### Mean nearest-neighbour distance, formation energy and density of crystals that contain mercury

For 8 crystals that contain mercury the table gives mean nearest-neighbour distance, formation energy and density, each value calculated at the PBEsol level with VASP.

| crystal | structure | mean nearest-neighbour distance (Å) | formation energy (eV/atom) | density (g/cm³) |
|---|---|---|---|---|
| NbHg6 | Fm-3m | 3.0302 | 0.092 | 13.7 |
| ZnHg2Te2S | Imm2 | 2.6078 | -0.242 | 7.2 |
| CuAgHgSnSe4 | Ama2 | 2.4844 | -0.183 | 6.5 |
| CuAgHgGeSe4 | Aem2 | 2.4266 | -0.166 | 6.5 |
| CuAgHgSiSe4 | I-4 | 2.4029 | -0.255 | 6.3 |
| Ag2HgSnTe2S2 | Fmm2 | 2.5697 | -0.141 | 6.3 |
| Cd3HgTe3S | Cm | 2.6768 | -0.333 | 6.2 |
| Zn2CdHgSe2S2 | P3m1 | 2.4057 | -0.537 | 5.8 |

If you run down the column, NbHg6 has the highest formation energy at 0.092 eV/atom, and Zn2CdHgSe2S2 has the lowest at -0.537 eV/atom. Looking across the table, a higher density tends to come with a higher formation energy. An exception is ZnHg2Te2S: its density is higher than that of Ag2HgSnTe2S2 (7.2 g/cm³ against 6.3 g/cm³), yet its formation energy is lower (-0.242 eV/atom against -0.141 eV/atom). The 4 crystals that contain sulfur have a mean formation energy of -0.313 eV/atom, while the others average -0.128 eV/atom.